Calculated values of band gaps for crystals of space group P4/mmm that contain selenium

The table lists the band gaps of 10 crystals of space group P4/mmm that contain selenium, calculated with PBE in GPAW 26.7.0. Prior to these calculations, the structures were relaxed with PBEsol. The column of mean atomic mass is determined by the formula, not by the calculations.

```
crystal	mean atomic mass (u)	band gap (eV)
Mg2SeS	40	2.17
Ca2SeS	48	2.12
ZrHfSe4	98	0.00
Ba2SeS	96	1.96
SnPbSe2	121	0.00
HgPbTeSe	154	0.00
Sr2SeS	72	2.29
SnPbTeSe	133	0.00
GeSnTeSe	99	0.00
Pb4SeS3	125	0.24
```

Where the mean atomic mass is higher, the band gap is usually smaller. Compared with ZrHfSe4, Pb4SeS3 has a higher mean atomic mass (125 u against 98 u) but a larger band gap (0.24 eV against 0.00 eV), contrary to the trend. Averaged over the 5 crystals that contain sulfur, the band gap is 1.76 eV, against 0.00 eV for the other crystals. Along the series Mg2SeS 2.17 eV, Ca2SeS 2.12 eV, Sr2SeS 2.29 eV, Ba2SeS 1.96 eV, the band gap changes direction as the element moves down its group.

Measured band gaps are usually larger than those calculated with PBE.